For 8 point defects in crystals that contain aluminium, the table gives the gap between filled and empty levels and maximum atomic spin moment calculated with HSE06+D3(BJ)-ATM in the unnamed code. Structures used here come from an earlier relaxation with PBEsol.

| crystal | crystal structure | defect | gap between filled and empty levels (eV) | max. spin moment of an atom (μB) |
|---|---|---|---|---|
| AlGaO3 | Cm | Ti-doped, cell of 30 atoms | 2.1 | 0.630 |
| ScAl2GaN4 | Pm | N vacancy (next to 1 Al, 1 Ga and 2 Sc), +3% biaxial strain in the (010) plane, cell of 31 atoms | 1.1 | 0.081 |
| AlN | wurtzite | Al vacancy, +1% biaxial strain in the (0001) plane, cell of 35 atoms | 0.9 | 0.491 |
| Ba2TaAlO6 | Fm-3m | Al vacancy, cell of 39 atoms | 0.0 | 0.414 |
| LaYAl2O6 | R32 | Cd-doped, cell of 40 atoms | 0.0 | 0.124 |
| AlGa3O6 | Cm | Ga vacancy (site 3 of 3), cell of 29 atoms | 1.3 | 0.770 |
| AlGaCu2O4 | C2/m | Cd-doped, +2.4% biaxial strain in the (10-10) plane, cell of 32 atoms | 0.0 | 0.188 |
| TaVAl2O8 | Cm | O vacancy (site 5 of 8), cell of 35 atoms | 2.3 | 0.709 |

Crystals with a larger gap between filled and empty levels mostly have a larger maximum atomic spin moment as well. One exception is the N vacancy in ScAl2GaN4: its gap between filled and empty levels is larger than that of the Al vacancy in Ba2TaAlO6 (1.1 eV against 0.0 eV), yet its maximum atomic spin moment is smaller (0.081 μB against 0.414 μB).